The table lists the degree of spin polarisation near the Fermi level, volume per atom and maximum atomic spin moment of 8 crystals of the CsCl type that contain cobalt, calculated with SCAN in VASP. Only the mean atomic mass is not a calculated value. It is derived from the formula.

```
crystal  mean atomic mass (u)  degree of spin polarisation (%)  volume per atom (Å³)  max. spin moment of an atom (μB)
HfCo                   118.71                             51.5                15.562                             1.428
CoSi                    43.51                             43.1                10.425                             0.933
CoMo                    77.44                             11.2                13.421                             1.821
MnCo                    56.94                             74.3                11.406                             3.055
CoGe                    65.78                             26.5                12.079                             0.990
TiCo                    53.40                             54.9                13.252                             1.391
CoPt                   127.01                             74.8                13.516                             2.194
CoW                    121.39                             15.1                13.240                             1.797
```

Sorting by volume per atom roughly sorts by mean atomic mass too: a larger volume per atom mostly goes with a higher mean atomic mass. Compare CoMo and CoW: the volume per atom of CoMo is larger (13.421 Å³ against 13.240 Å³), while its mean atomic mass of 77.44 u is lower than the 121.39 u of CoW. The same happens for TiCo compared with CoGe. With 13.252 Å³ against 12.079 Å³, TiCo has the larger volume per atom of the two, while its mean atomic mass (53.40 u) is lower than that of CoGe (65.78 u). TiCo and CoW have nearly the same volume per atom (13.252 Å³ and 13.240 Å³) but clearly different mean atomic masses (53.40 u and 121.39 u). Across the table the volume per atom ranges from 10.425 Å³ for CoSi to 15.562 Å³ for HfCo.